Computed band gap, effective hole mass and effective electron mass of crystals of space group P-3m1

Using GPAW with WC, we calculated the band gap, effective hole mass and effective electron mass of 6 crystals of space group P-3m1, and the results are collected in the table. All crystal structures had been relaxed with PBEsol before these calculations. Unlike the other columns, the mean atomic mass comes directly from the formula, not from calculation.

```
crystal    mean atomic mass (u)  band gap (eV)  hole mass (mₑ)  electron mass (mₑ)
Sr2NiPtO6                  52.5           0.83             2.6                 1.2
ZnBe2N2                    22.3           3.24             0.6                 0.3
ScInN2                     46.9           0.65             0.4                 0.4
MgBe2N2                    14.1           4.12             0.8                 0.5
CaBe2N2                    17.2           1.89             0.6                 0.6
Be2CdN2                    31.7           1.28             0.7                 0.2
```

Sorting by band gap shows a tendency: the larger the band gap, the lower the mean atomic mass, with some departures. Sr2NiPtO6 and ScInN2 run against this tendency: Sr2NiPtO6 has the larger band gap of the two (0.83 eV against 0.65 eV), yet its mean atomic mass is higher (52.5 u against 46.9 u).